### Calculated density of states near the Fermi level, net spin moment per atom and degree of spin polarisation near the Fermi level for crystals that contain germanium

Entries: 10 crystals that contain germanium. Columns: density of states near the Fermi level, net spin moment per atom and degree of spin polarisation near the Fermi level, as calculated with r2SCAN+rVV10 in VASP. Before these runs, all structures were relaxed using PBE. The mean atomic mass is not a calculated result. It follows from the formula.

<table>
<tr><th>crystal</th><th>structure</th><th>mean atomic mass (u)</th><th>DOS within 0.2 eV of the Fermi level (states/eV per atom)</th><th>net moment per atom (μB)</th><th>degree of spin polarisation (%)</th></tr>
<tr><td>Ru6SiGe</td><td>P4/mmm</td><td>88.39</td><td>1.1</td><td>0.686</td><td>14.4</td></tr>
<tr><td>Mn2CoGe</td><td>F-43m</td><td>60.36</td><td>0.9</td><td>1.989</td><td>55.9</td></tr>
<tr><td>Ru4SiGe</td><td>P-6m2</td><td>84.17</td><td>0.9</td><td>0.426</td><td>48.2</td></tr>
<tr><td>Co7SiGe</td><td>P3m1</td><td>57.03</td><td>0.8</td><td>1.189</td><td>55.7</td></tr>
<tr><td>FeGe</td><td>P2_13</td><td>64.24</td><td>0.7</td><td>0.935</td><td>38.3</td></tr>
<tr><td>Mn3Fe3Ge2</td><td>R-3m</td><td>59.70</td><td>0.6</td><td>1.831</td><td>11.2</td></tr>
<tr><td>Mn3Ni3Ge2</td><td>R-3m</td><td>60.77</td><td>0.6</td><td>0.986</td><td>1.6</td></tr>
<tr><td>VGe2B</td><td>R3m</td><td>51.75</td><td>0.5</td><td>0.919</td><td>40.6</td></tr>
<tr><td>Co3RuSi3Ge</td><td>R3</td><td>54.34</td><td>0.4</td><td>0.180</td><td>41.9</td></tr>
<tr><td>Mn2Al2GaGe</td><td>P4mm</td><td>51.03</td><td>0.4</td><td>0.706</td><td>16.8</td></tr>
</table>

The net spin moment per atom is largest for Mn2CoGe and smallest for Co3RuSi3Ge, at 1.989 μB and 0.180 μB. This table shows no consistent relation between the density of states near the Fermi level and the net spin moment per atom. The mean net spin moment per atom is 0.431 μB among the 3 crystals that contain ruthenium and 1.222 μB among the rest.